## Crystals of the WC type and their calculated Drude plasma energy and lattice parameter c

Each row is one of 6 crystals of the WC type, and the columns give the Drude plasma energy and lattice parameter c. The numbers are calculated, using LDA as implemented in VASP 6.6.1.

| crystal | Drude plasma energy (eV) | c (Å) |
|---|---|---|
| NbAs | 2.06 | 3.452 |
| TaP | 2.20 | 3.305 |
| NbP | 2.37 | 3.321 |
| WC | 3.44 | 2.819 |
| MoP | 5.61 | 3.161 |
| WP | 6.07 | 3.181 |

If you scan the Drude plasma energy column, the top value belongs to WP with 6.07 eV and the bottom value to NbAs with 2.06 eV. If you sort by lattice parameter c, the Drude plasma energy tends to drop as you go along. It is a tendency, not a strict rule. One pair that breaks the pattern is WP and WC. The lattice parameter c of WP is 3.181 Å and that of WC is 2.819 Å, yet the Drude plasma energy of WP, 6.07 eV, is higher than the 3.44 eV of WC.